The table lists the Drude plasma energy and lattice parameter a of 8 crystals with the rutile structure, calculated with r2SCAN in the unnamed plane-wave code.

| crystal | Drude plasma energy (eV) | a (Å) |
|---|---|---|
| IrO2 | 3.893 | 4.4875 |
| TiH2 | 2.252 | 4.0227 |
| Ti2N | 3.913 | 4.9353 |
| OsO2 | 3.431 | 4.4646 |
| RhO2 | 3.692 | 4.4859 |
| Mo2N | 4.185 | 5.0409 |
| Si2N | 4.952 | 6.8441 |
| RuO2 | 3.402 | 4.4792 |

When we move to crystals whose Drude plasma energy is higher, the lattice parameter a mostly becomes larger too. Compare OsO2 with RuO2: the Drude plasma energy is 3.431 eV for OsO2 and 3.402 eV for RuO2, while the lattice parameter a is 4.4646 Å and 4.4792 Å. So the crystal with the higher Drude plasma energy here has the smaller lattice parameter a.